The table lists the electron affinity, band gap and ionisation energy of 11 films that contain antimony. All values were calculated with PBE in CP2K 2026.2. The crystal structures were relaxed beforehand with PBEsol.

| crystal | crystal structure | film | electron affinity (eV) | band gap (eV) | ionisation energy (eV) |
|---|---|---|---|---|---|
| Ca4SbAsO(100) | I4mm | 9.1 Å | 2.4 | 0.377 | 2.8 |
| SrCuSb(11-20) | P6_3/mmc | 8.9 Å | 2.9 | 0.783 | 3.6 |
| Ga2SbAs(11-20) | R3m | 10.4 Å | 4.0 | 0.605 | 4.6 |
| In5SbAs2P2(100) | I-4m2 | 4.3 Å | 3.6 | 1.123 | 4.7 |
| Bi2Sb2Te5Se(010) | Cm | 8.6 Å | 4.1 | 0.603 | 4.8 |
| Sb4Te3Se3(010) | C2/m | 6.2 Å | 4.8 | 0.000 | 4.8 |
| LaSbO4(010) | Pbcn | 19.4 Å | 2.5 | 2.623 | 5.1 |
| GaAlSb2(11-20) | P3m1 | 4.3 Å | 3.8 | 1.403 | 5.2 |
| Al3Ga2Sb2As3(11-20) | R3m | 4.2 Å | 3.7 | 1.527 | 5.2 |
| Al2In3SbAs4(010) | Cm | 4.3 Å | 3.7 | 1.592 | 5.3 |
| Al2In3SbP4(010) | Cm | 8.2 Å | 4.1 | 1.293 | 5.4 |

Among these crystals, LaSbO4(010) has the largest band gap (2.623 eV) and Sb4Te3Se3(010) the smallest band gap (0.000 eV). Crystals with a larger band gap tend to have a higher ionisation energy as well. Not every crystal fits. LaSbO4(010) has the larger band gap (2.623 eV, against 1.293 eV for Al2In3SbP4(010)) but the lower ionisation energy (5.1 eV, against 5.4 eV).